This table covers 10 crystals of space group Pmmm. Its columns give the volume per atom and minimum optical phonon frequency, computed with PBEsol using GPAW.

```
crystal,volume per atom (Å³),min. optical phonon at Γ (cm⁻¹)
NaLi3H4,9.5,179.1
Ta3MoC4,10.8,74.6
Al4CoNi2Cu,11.9,108.9
Al4CoNi2Rh,12.1,134.2
AlCoCu,14.2,114.2
TaNbMo2,16.3,156.3
LiYAgP2,16.7,79.3
LiAlS2,21.2,-41.2
LiInS2,24.2,-75.7
Cs2Pb2Br3Cl3,37.9,-30.9
```

NaLi3H4 has the highest minimum optical phonon frequency here, 179.1 cm⁻¹. LiInS2 has the lowest, −75.7 cm⁻¹. Put the volume per atom next to the minimum optical phonon frequency. Where the volume per atom is larger, the minimum optical phonon frequency is mostly lower. Compare TaNbMo2 with Ta3MoC4. The volume per atom is 16.3 Å³ for TaNbMo2 and 10.8 Å³ for Ta3MoC4. The minimum optical phonon frequency is 156.3 cm⁻¹ for TaNbMo2 and 74.6 cm⁻¹ for Ta3MoC4. So here the trend breaks, since the minimum optical phonon frequency of TaNbMo2 is higher. Here is how to read a minus sign in this table. It marks an imaginary phonon frequency. An imaginary frequency means the structure is not stable in this form.